**Table of work function and surface energy for films with (110) faces**

Listed below are 8 films with (110) faces with their work function and surface energy. All values were computed with PBEsol using GPAW.

```
crystal	crystal structure	film	work function (eV)	surface energy (J/m²)
WMo(110)	Cmme	5.1 Å	4.316	3.461
NiMo(110)	P4/mmm	9.2 Å	4.374	2.889
Fe5Co2(110)	C2/m	3.8 Å	4.611	2.877
Co3Pd(110)	Pmmm	4.1 Å	5.093	2.087
Al2NiCu(110)	P4/mmm	6.1 Å	4.709	1.505
ScAg(110)	CsCl type	9.6 Å	3.669	1.283
AlSb(110)	Cmcm	8.4 Å	4.865	0.488
CuSn4(110)	Ccce	5.5 Å	4.349	0.483
```

Sorting by work function does not bring the values of surface energy into any recognizable order. The work function of WMo(110), 4.316 eV, is close to that of CuSn4(110), 4.349 eV. Their surface energy differs markedly, 3.461 J/m² against 0.483 J/m².